Crystals of two elements: density of states near the Fermi level, elastic constant C33, elastic constant C13 and elastic constant C44

For each of 6 crystals of two elements, the table gives the density of states near the Fermi level, elastic constant C33, elastic constant C13 and elastic constant C44 as calculated with rev-vdW-DF2 in CP2K 2026.2.

\begin{tabular}{lrrrr}
\hline
crystal & DOS within 0.2 eV of the Fermi level (states/eV per atom) & C33 (GPa) & C13 (GPa) & C44 (GPa) \\
\hline
TaSe2 (CdI2 type) & 0.53 & 46 & 14.66 & 14.58 \\
PdPb (NiAs type) & 0.54 & 132 & 63.14 & 35.79 \\
YB2 (P6/mmm) & 0.32 & 339 & 82.99 & 165.01 \\
TaPt2 (I4/mmm) & 0.41 & 476 & 181.73 & 97.46 \\
NbB2 (P6/mmm) & 0.34 & 423 & 193.20 & 217.52 \\
TaB2 (P6/mmm) & 0.34 & 446 & 205.78 & 214.93 \\
\hline
\end{tabular}

Of the crystals listed, PdPb has the highest density of states near the Fermi level (0.54 states/eV per atom) and YB2 the lowest density of states near the Fermi level (0.32 states/eV per atom). On the whole, a higher density of states near the Fermi level goes with a lower elastic constant C44. Compare NbB2 with YB2: the density of states near the Fermi level is 0.34 states/eV per atom for NbB2 and 0.32 states/eV per atom for YB2, so higher for NbB2, whereas the elastic constant C44 of NbB2, 217.52 GPa, is higher than that of YB2, 165.01 GPa.